Calculated net spin moments per atom are given for 13 crystals that contain oxygen, using LAK as implemented in VASP 6.6.1. Before the present calculations, each structure was relaxed with PBEsol. Mean atomic masses follow directly from the chemical formulae and were not computed.

```
crystal     structure  net moment per atom (μB)  mean atomic mass (u)
CrO2         fluorite                     0.667                  28.0
Cr3MoO8          P2/m                     0.619                  31.7
Li4TaCo3O8       R-3m                     0.625                  32.1
Ca2NiMoO6       Fm-3m                     0.200                  33.1
V2MoSnO8         Immm                     0.333                  37.0
Sr2FeCoO6      P4/mmm                     0.636                  38.6
Mn3TeO6            R3                     0.505                  38.8
Mn3TeO6           R-3                     1.500                  38.8
NaLa2FeO6         R-3                     0.300                  45.3
La3AlFe2O9       Cmmm                     0.651                  46.6
CrW2O9         P4/mmm                     0.000                  47.0
TiTaO4           Cmmm                     0.141                  48.8
NdBrO          P4/nmm                     1.000                  80.0
```

Across the set, net spin moment per atom spans 0.000 μB (CrW2O9) to 1.500 μB (Mn3TeO6 (R-3)). The tabulated values show no consistent link between mean atomic mass and net spin moment per atom. The mean atomic mass barely separates La3AlFe2O9 (46.6 u) from CrW2O9 (47.0 u), whereas the net spin moment per atom does (0.651 μB versus 0.000 μB).